### Table of density of states near the Fermi level, surface energy and mean nearest-neighbour distance for films that contain tungsten

Here you find 17 films that contain tungsten with their density of states near the Fermi level, surface energy and mean nearest-neighbour distance, each calculated with r2SCAN in the unnamed plane-wave code.

```
crystal	crystal structure	film	DOS within 0.2 eV of the Fermi level (states/eV per atom)	surface energy (J/m²)	mean nearest-neighbour distance (Å)
AlWO4(010)	P2_1/c	4.5 Å	0.18	1.1	1.805
WO2(100)	rutile	10.0 Å	0.30	1.8	1.922
ScWO4(010)	Cmmm	6.9 Å	0.56	0.8	1.969
WMoN(110)	Imma	4.5 Å	0.85	2.9	1.982
WC(11-20)	wurtzite	9.4 Å	0.43	2.2	1.984
YWO4(010)	Cmmm	3.4 Å	0.52	1.1	2.029
ZrWC2(11-20)	P-6m2	4.6 Å	0.71	3.3	2.045
ThWB4(010)	Cmmm	14.4 Å	0.32	2.3	2.049
VW3Si6Ge2(100)	C2/m	11.8 Å	0.49	2.2	2.544
W5Mo2(100)	Fmmm	7.9 Å	0.80	4.1	2.564
Ta5RuW4(110)	P4/mmm	4.5 Å	1.23	3.1	2.621
W4Mo(0001)	R-3m	18.2 Å	0.44	3.8	2.655
Nb5W2(100)	I4/mmm	6.4 Å	1.09	3.1	2.664
WMo(010)	Imma	8.9 Å	0.71	3.3	2.667
W3Mo2(010)	Fmmm	6.7 Å	0.83	3.4	2.678
TaW(100)	Cmmm	14.4 Å	0.90	3.7	2.723
Nb2W(001)	I4/mmm	14.6 Å	0.98	2.6	2.759
```

Of all entries, Nb2W(001) shows the largest mean nearest-neighbour distance (2.759 Å) and AlWO4(010) the smallest (1.805 Å). As the surface energy rises, the mean nearest-neighbour distance tends to rise too. W5Mo2(100) and Nb2W(001) go against the tendency. The surface energy of W5Mo2(100) is higher (4.1 J/m², compared with 2.6 J/m²), and still its mean nearest-neighbour distance is smaller: 2.564 Å compared with 2.759 Å. Compare WMoN(110) and VW3Si6Ge2(100) as well. Of the two, WMoN(110) shows the higher surface energy, 2.9 J/m² against 2.2 J/m², and still its mean nearest-neighbour distance of 1.982 Å is smaller than the 2.544 Å of VW3Si6Ge2(100).